Calculated values of substitution energy and change in volume per atom for a set of point defects in crystals that contain tungsten

We ran MACE-MPA-0 calculations in MACE for 16 point defects in crystals that contain tungsten, and the table shows the resulting substitution energy and change in volume per atom.

| crystal | crystal structure | defect | substitution energy (eV) | change in volume (%) |
|---|---|---|---|---|
| W3MoSi8 | P2/m | Mn-doped, cell of 24 atoms | 0.457 | −1.496 |
| HfW2 | cubic Laves | Mo-doped, cell of 24 atoms | −0.023 | −0.208 |
| Al4W | I4/m | V-doped, cell of 25 atoms | 0.018 | −0.012 |
| W2MoSi6 | C222 | V-doped, cell of 36 atoms | −0.227 | −0.470 |
| NbWSiC | Pmm2 | Ga-doped, cell of 32 atoms | 0.415 | 0.462 |
| W2MoN3 | P-6m2 | Sb-doped, cell of 24 atoms | 4.768 | 10.677 |
| W | bcc | Na-doped, cell of 32 atoms | 4.005 | 0.440 |
| WSBr | F-43m | Re-doped, cell of 24 atoms | 0.399 | −0.236 |
| WSi2 | I4/mmm | Ir-doped, cell of 27 atoms | 1.068 | 0.389 |
| Ta5W4Mo | P4/mmm | Mn-doped, cell of 40 atoms | 0.947 | −0.876 |
| TaWMo2 | Heusler | Ag-doped, cell of 32 atoms | 2.027 | 0.209 |
| Co3W | P6_3/mmc | Zr-doped, cell of 24 atoms | −0.097 | 2.072 |
| ThWB4 | Cmmm | Ta-doped, cell of 24 atoms | −0.508 | 0.853 |
| WMoSi2Ge2 | P4mm | Nb-doped, cell of 24 atoms | −0.755 | 0.529 |
| Hf2Nb3WN6 | P3m1 | Ta-doped, cell of 48 atoms | −2.386 | 0.657 |
| TaW3Si8 | P4/mmm | Nb-doped, cell of 24 atoms | −0.403 | 1.206 |

If you sort by change in volume per atom, Sb-doped W2MoN3 comes out on top with 10.677 %, while Mn-doped W3MoSi8 sits at the bottom with −1.496 %. For these crystals, change in volume per atom and substitution energy vary largely independently of each other.